For 8 crystals that contain tin the table gives formation energy, density and volume per atom. The numbers were calculated with PBE+rVV10L, run in VASP.

| crystal | formation energy (eV/atom) | density (g/cm³) | volume per atom (Å³) |
|---|---|---|---|
| Ge4SnPb3 (P-43m) | 0.23 | 6.64 | 32.2 |
| Hf3Ge4Sn (P-43m) | 0.39 | 6.76 | 29.0 |
| Sn2SeS (P2_1/m) | -0.51 | 5.62 | 25.7 |
| Sn4As (I4/mmm) | 0.02 | 7.17 | 25.5 |
| TiSn2Se6 (P-3m1) | -0.58 | 5.54 | 25.3 |
| PtSnSe4 (P3m1) | -0.36 | 7.14 | 24.4 |
| SnP3 (R-3m) | -0.06 | 4.18 | 21.0 |
| Sr2TiSnO6 (P4/mmm) | -2.76 | 5.60 | 13.0 |

On the whole, the crystals with a larger volume per atom are also the ones with a higher formation energy. Take Sn2SeS and SnP3: the volume per atom is larger for Sn2SeS (25.7 Å³ against 21.0 Å³), but the formation energy is lower (-0.51 eV/atom against -0.06 eV/atom). Looking at formation energy, the range runs from -2.76 eV/atom for Sr2TiSnO6 up to 0.39 eV/atom for Hf3Ge4Sn.